Table of elastic constant C11 and mean nearest-neighbour distance for crystals of space group P-3m1 that contain nitrogen

For 9 crystals of space group P-3m1 that contain nitrogen, the elastic constant C11 and mean nearest-neighbour distance were computed with PET-OMat-S using UPET, and the results are collected in the following table.

```
crystal  C11 (GPa)  mean nearest-neighbour distance (Å)
Sc2AlN3     407.78                                 2.17
AlWN2       558.15                                 2.07
ZrTi5N6     453.78                                 2.15
ScIn2N3     327.71                                 2.31
Sc2BN3      101.98                                 2.09
Sc2GaN3     380.10                                 2.21
Ti2AlN3     490.40                                 2.07
Sc2InN3     357.83                                 2.27
Nb2N3       505.27                                 1.86
```

In general, the elastic constant C11 is lower where the mean nearest-neighbour distance is larger. A counterexample is Sc2GaN3, whose mean nearest-neighbour distance (2.21 Å) is larger than that of Sc2BN3 (2.09 Å) but whose elastic constant C11 (380.10 GPa) is higher than the value for Sc2BN3 (101.98 GPa). In Sc2BN3 101.98 GPa, Sc2AlN3 407.78 GPa, Sc2GaN3 380.10 GPa, Sc2InN3 357.83 GPa, where one element is exchanged for successive members of the same group, the elastic constant C11 follows no consistent direction.